The density of states near the Fermi level and maximum atomic spin moment of crystals that contain oxygen

Calculations with PBEsol in SIESTA gave the density of states near the Fermi level and maximum atomic spin moment of 20 crystals that contain oxygen. These values are collected in the table. The structures used here come from an earlier relaxation with r2SCAN. Unlike the other columns, the mean atomic mass is fixed by the formula. It was not calculated.

| crystal | structure | mean atomic mass (u) | DOS within 0.2 eV of the Fermi level (states/eV per atom) | max. spin moment of an atom (μB) |
|---|---|---|---|---|
| SrCu3O4 | P4/mmm | 43 | 0.423 | 0.0 |
| Cu2SiO4 | I-42m | 31 | 0.606 | 0.0 |
| Ca2LiRuO6 | I4/m | 28 | 0.526 | 0.2 |
| Sr3Ni2O5 | Immm | 46 | 0.600 | 0.3 |
| Ga2NiO4 | I4/mmm | 37 | 0.293 | 0.4 |
| ScNiO3 | R-3c | 30 | 0.351 | 0.5 |
| Y2NiO4 | I4/mmm | 43 | 0.219 | 0.7 |
| La2NiO4 | I4/mmm | 57 | 0.233 | 0.7 |
| NbVO4 | Cmmm | 35 | 0.586 | 1.6 |
| BaY2FeO6 | R-3 | 47 | 0.588 | 1.8 |
| Ba2FeBiO6 | Fm-3m | 64 | 0.144 | 2.5 |
| CdCo4O5 | I-4m2 | 43 | 1.071 | 2.6 |
| Sr3Mn2O5 | Immm | 45 | 0.183 | 3.2 |
| SrMn2BiO6 | I4mm | 50 | 0.118 | 3.2 |
| SrLuFe2O5 | P4/mmm | 50 | 0.416 | 3.3 |
| SrYFe2O5 | P4/mmm | 41 | 0.419 | 3.3 |
| Ba2Fe2Se2Br2O | I4/mmm | 80 | 0.532 | 3.5 |
| Ba2Fe2Se2OF2 | I4/mmm | 66 | 0.337 | 3.5 |
| Ba2Fe2Se2Cl2O | I4/mmm | 70 | 0.399 | 3.5 |
| Ba2FeMoO6 | Fm-3m | 52 | 0.188 | 3.7 |

8 crystals in the table contain iron. Their mean maximum atomic spin moment is 3.1 μB. The others average 1.1 μB. The maximum atomic spin moment tends to follow the mean atomic mass. It is mostly larger where the mean atomic mass is higher. Check La2NiO4 and SrYFe2O5 for yourself. La2NiO4 has the higher mean atomic mass (57 u, against 41 u for SrYFe2O5), yet its maximum atomic spin moment (0.7 μB) is smaller than that of SrYFe2O5 (3.3 μB). Some of these crystals exist only on paper. Calculations of this kind do not show which can be made.